Calculations with PET-OMat-S in UPET 0.3.1 give the bulk modulus, mean nearest-neighbour distance and shear modulus for the 15 crystals that contain copper in the table below.

```
crystal       structure  bulk modulus (GPa)  mean nearest-neighbour distance (Å)  shear modulus (GPa)
NiCuRu4           P-3m1                 228                                 2.62                110.8
NiCuRu             I4mm                 197                                 2.53                 80.6
AlCuIr             Pmmm                 147                                 2.52                 57.2
Co2NiCu11Pt2     I4/mmm                 165                                 2.54                 57.0
TaAlCu2            P4mm                 145                                 2.58                 55.5
CuIr2            I4/mcm                 243                                 2.41                 47.7
Al2CoCu7             Pm                 131                                 2.51                 45.0
Al2Cu2Pt            R3m                 126                                 2.58                 44.7
FeCuSi4            R-3m                 135                                 2.31                 38.9
Cd3Cu7Ag2         P-4m2                 101                                 2.71                 29.1
Co2CuAg3Sn2       P-4m2                 100                                 2.73                 24.5
KNbCuN2           P-4m2                  55                                 2.25                 20.2
CuAgP2Se2        Pmc2_1                  57                                 2.29                 18.9
CuAgHgSiTe4         I-4                  42                                 2.65                 16.3
Ba2CuWSe6          I4/m                  45                                 2.68                 11.9
```

If we compare two crystals, the one with the higher shear modulus will in most cases also have the higher bulk modulus. AlCuIr and CuIr2 go against this. Although AlCuIr has the higher shear modulus of the two (57.2 GPa and 47.7 GPa), its bulk modulus of 147 GPa is lower than the 243 GPa of CuIr2. The bulk modulus is highest for CuIr2, at 243 GPa, and lowest for CuAgHgSiTe4, at 42 GPa. The mean bulk modulus is 197 GPa for the 3 crystals that contain nickel and 111 GPa for all the others.